Here we collect calculated values of the distance to the site's neighbours, change in volume per atom and substitution energy for 17 lanthanum-doped crystals. Every value comes from PET-OMat-S calculations run in UPET.

| crystal | crystal structure | defect | mean distance to neighbours (Å) | change in volume (%) | substitution energy (eV) |
|---|---|---|---|---|---|
| ThB6 | Pm-3m | La-doped, cell of 28 atoms | 3.028 | 0.7 | -0.51 |
| SrB4S7 | Pmn2_1 | La-doped, cell of 48 atoms | 3.258 | -1.2 | -0.28 |
| Sr3AlO4F | I4/mcm | La-doped, cell of 36 atoms | 2.825 | 2.1 | -0.22 |
| MgZnO2 | P4/mmm | La-doped, cell of 32 atoms | 2.365 | 7.1 | 1.06 |
| Sr5Mg | R32 | La-doped, cell of 24 atoms | 3.943 | -1.2 | 0.41 |
| ThGeO4 | I4_1/amd | La-doped, cell of 36 atoms | 2.499 | 1.0 | 2.94 |
| BaH2 | Pnma | La-doped, cell of 24 atoms | 2.522 | -3.4 | 0.14 |
| BaCuRuAs2 | I-4m2 | La-doped, cell of 25 atoms | 3.352 | -2.7 | -0.11 |
| AcBa3 | P6_3/mmc | La-doped, cell of 24 atoms | 4.184 | -2.5 | 0.26 |
| ZrO2 | rutile | La-doped, cell of 24 atoms | 2.354 | 4.5 | 3.05 |
| TiO2 | I4_1/amd | La-doped, cell of 30 atoms | 2.304 | 7.4 | 1.99 |
| SrTiO3 | cubic perovskite | La-doped, cell of 40 atoms | 2.738 | 0.1 | -1.36 |
| Ba2TiNbO6 | P4/mmm | La-doped, cell of 30 atoms | 2.849 | -0.6 | -0.54 |
| TiNiSn | half-Heusler | La-doped, cell of 24 atoms | 2.731 | 4.8 | 0.82 |
| SrAl4 | I4/mmm | La-doped, cell of 25 atoms | 3.479 | -1.0 | -0.62 |
| TiN | rock salt | La-doped, cell of 54 atoms | 2.344 | 3.2 | 4.07 |
| ThPt2 | cubic Laves | La-doped, cell of 24 atoms | 3.292 | 0.1 | -0.32 |

As a general trend, a crystal with a larger distance to the site's neighbours tends to have a smaller change in volume per atom. Compare La-doped ThPt2 with La-doped BaH2. The distance to the site's neighbours is 3.292 Å for La-doped ThPt2 and 2.522 Å for La-doped BaH2, so La-doped ThPt2 has the larger distance to the site's neighbours, but its change in volume per atom is larger: 0.1 % against -3.4 %. Defect energies are for neutral defects, with atoms exchanged with the pure elements.